**Results for crystals that contain barium: mean nearest-neighbour distance, density and formation energy**

For 15 crystals that contain barium, the table shows the mean nearest-neighbour distance, density and formation energy. These were obtained from SevenNet-l3i5 calculations in SevenNet. The mean atomic mass depends only on the formula, not on the calculations.

| crystal | mean atomic mass (u) | mean nearest-neighbour distance (Å) | density (g/cm³) | formation energy (eV/atom) |
|---|---|---|---|---|
| BaTi2PbO6 (Imm2) | 53.63 | 2.028 | 6.683 | -2.70 |
| BaGeO3 (cubic perovskite) | 51.59 | 2.159 | 6.754 | -2.07 |
| BaSrZrTiO6 (I-4) | 46.00 | 2.162 | 5.537 | -3.16 |
| BaSrCuO3 (C2/m) | 56.08 | 2.196 | 5.728 | -2.01 |
| BaSrHfSnO6 (I-4) | 61.81 | 2.218 | 7.171 | -2.80 |
| BaSrZr2O6 (Pmn2_1) | 50.34 | 2.229 | 5.618 | -3.23 |
| Ba2SrNb3O9 (P-3m1) | 52.33 | 2.234 | 6.149 | -2.76 |
| Ba2YTaO6 (Fm-3m) | 64.05 | 2.240 | 6.823 | -3.16 |
| Ba2SrSn3O9 (Cmmm) | 57.49 | 2.246 | 6.620 | -2.18 |
| BaAg2GeS4 (I-42m) | 69.24 | 2.466 | 4.690 | -0.79 |
| BaPd2AsP (P4mm) | 91.21 | 2.655 | 6.753 | -0.82 |
| Ba3Zr2S7 (I4/mmm) | 68.24 | 2.716 | 4.139 | -1.87 |
| BaSn2PbS6 (P4/mmm) | 77.43 | 2.719 | 4.983 | -0.56 |
| BaMgAs (I4/mmm) | 78.85 | 2.845 | 3.920 | -0.42 |
| Ba2SnPbSe6 (P4/mmm) | 107.44 | 2.866 | 5.674 | -0.82 |

At the top of the range in mean nearest-neighbour distance stands Ba2SnPbSe6, with 2.866 Å. At the bottom stands BaTi2PbO6, with 2.028 Å. Most crystals with a higher mean atomic mass also have a larger mean nearest-neighbour distance. The rule is not strict.

BaTi2PbO6 and BaSrZr2O6 go against this tendency. The mean atomic mass of BaTi2PbO6 is higher, 53.63 u against 50.34 u. Yet its mean nearest-neighbour distance is smaller, 2.028 Å against 2.229 Å. The tendency also fails for BaSrCuO3 and Ba2SrNb3O9. Of the two, BaSrCuO3 has the higher mean atomic mass, 56.08 u against 52.33 u. Even so, its mean nearest-neighbour distance of 2.196 Å is smaller than the value of 2.234 Å for Ba2SrNb3O9.